Crystals with the wurtzite structure: minimum direct gaps

The table below covers 6 crystals with the wurtzite structure. The minimum direct gaps in it were calculated with G0W0@LDA, using ABINIT. Just so it's clear, the relaxation of the structures was done earlier, with LDA. The mean atomic mass isn't something we calculated. It follows directly from the formula.

```
crystal  minimum direct gap (eV)  mean atomic mass (u)
AlAs                         2.3                    51
GaN                          3.5                    42
LiF                         12.9                    13
MgO                          6.3                    20
AlN                          6.0                    20
ZnO                          2.6                    41
```

The minimum direct gap spans from 2.3 eV for AlAs up to 12.9 eV for LiF. Now compare minimum direct gap with mean atomic mass: crystals with a larger minimum direct gap mostly have a lower mean atomic mass. Against the trend, GaN has a larger minimum direct gap than ZnO, 3.5 eV against 2.6 eV, and a mean atomic mass that is higher, 42 u against 41 u.